The data set contains 8 silicon-doped crystals that contain germanium. For each, the substitution energy, distance to the site's neighbours and change in volume per atom were calculated with PET-OMat-S, using UPET.

```
crystal   crystal structure                      defect  substitution energy (eV)  mean distance to neighbours (Å)  change in volume (%)
Ge                      R-3  Si-doped, cell of 32 atoms                       0.3                            2.476                −0.568
Ge9Sn                   R3m  Si-doped, cell of 30 atoms                       0.1                            2.466                −0.670
CuGe2As3                 Cc  Si-doped, cell of 36 atoms                       0.0                            2.426                −0.657
Ge2SnC                  R3m  Si-doped, cell of 28 atoms                       0.0                            2.426                −0.560
Cu2GeS3                Imm2  Si-doped, cell of 30 atoms                      −0.7                            2.185                −0.968
GeSnO4               Pmn2_1  Si-doped, cell of 24 atoms                      −2.5                            1.846                −5.326
Mg2GeO4              spinel  Si-doped, cell of 56 atoms                      −2.9                            1.687                −0.866
Li2GeO3              Cmc2_1  Si-doped, cell of 36 atoms                      −3.3                            1.665                −1.348
```

Of the crystals listed, Si-doped Ge has the largest distance to the site's neighbours (2.476 Å) and Si-doped Li2GeO3 the smallest (1.665 Å). The 3 crystals that contain oxygen have a mean distance to the site's neighbours of 1.733 Å, compared with 2.396 Å for the others.

The defects are neutral, and their energies are for atoms exchanged with the pure elements.